The volume per atom and density shown below were not measured but calculated, with PET-OMat-S in UPET 0.3.1, for 10 crystals of space group P-6m2. We should keep in mind that the mean atomic mass is fixed by the formula and is therefore not a calculated result.

```
crystal      mean atomic mass (u)  volume per atom (Å³)  density (g/cm³)
CrFeCN                         33                  9.61              5.8
Al7Ag                          37                 16.60              3.7
Nb3VN4                         48                 10.53              7.6
CrMoP2                         52                 13.50              6.5
Nb3MoN4                        54                 10.87              8.2
AlGa3                          59                 18.53              5.3
Fe6Si3GeSn2                    61                 14.46              7.0
Y4Sb2S3                        77                 27.84              4.6
TaNbCo6                        78                 12.04             10.8
GeSn                           96                 30.04              5.3
```

Of all the crystals listed, TaNbCo6 has the highest density (10.8 g/cm³) and Al7Ag the lowest (3.7 g/cm³). In most cases, the crystal with the larger volume per atom of a pair is also the one whose density is lower, so one property tends to fall as the other rises.

An exception can be found in TaNbCo6 and CrFeCN. With 12.04 Å³, TaNbCo6 has a larger volume per atom than CrFeCN with 9.61 Å³, yet its density (10.8 g/cm³) is higher than the density of CrFeCN (5.8 g/cm³). The larger volume per atom of TaNbCo6 would, on its own, make it less dense than CrFeCN. Its atoms, however, are heavier on average, 78 u compared with 33 u, and since density is mean atomic mass over volume per atom, this is why TaNbCo6 ends up the denser crystal. We see the same kind of exception when we compare GeSn with Al7Ag. The volume per atom of GeSn is larger, 30.04 Å³ rather than 16.60 Å³, but its density is higher, with 5.3 g/cm³ for GeSn and 3.7 g/cm³ for Al7Ag. Comparing GeSn and Al7Ag, we find that GeSn has the larger volume per atom but still the higher density. Density is the mean atomic mass divided by the volume per atom, and the mean atomic mass of GeSn is 96 u, compared with 37 u for Al7Ag. That difference in mass explains the result.